For this part of the report, 9 crystals of space group Cm were calculated with PBEsol in the unnamed code, and their minimum direct gap and longitudinal speed of sound are given in the table. The column with the mean atomic mass was added from the formulas and was not an output of the calculations.

| crystal | minimum direct gap (eV) | mean atomic mass (u) | longitudinal speed of sound (km/s) |
|---|---|---|---|
| AlGa3Sb2As2 | 0.2 | 79 | 4.6 |
| In4AsP3 | 0.3 | 78 | 4.6 |
| Al5Ga3As4P4 | 0.4 | 48 | 5.9 |
| Al2BSb2As | 0.8 | 64 | 5.3 |
| YSc4InN6 | 1.0 | 39 | 8.3 |
| Sc3GaP4 | 1.4 | 41 | 5.3 |
| NbGa2SbO8 | 2.6 | 40 | 6.8 |
| ZrTiPb2O6 | 2.7 | 65 | 4.5 |
| NaLi2Sc3N3Cl3 | 3.5 | 27 | 6.1 |

I found that a higher longitudinal speed of sound usually went together with a lower mean atomic mass. The trend was broken by AlGa3Sb2As2 and ZrTiPb2O6: although the longitudinal speed of sound of AlGa3Sb2As2 (4.6 km/s) was higher than that of ZrTiPb2O6 (4.5 km/s), its mean atomic mass (79 u) was higher than that of ZrTiPb2O6 (65 u). The 3 crystals that contain scandium had a mean longitudinal speed of sound of 6.6 km/s, while the mean for the remaining crystals was 5.3 km/s.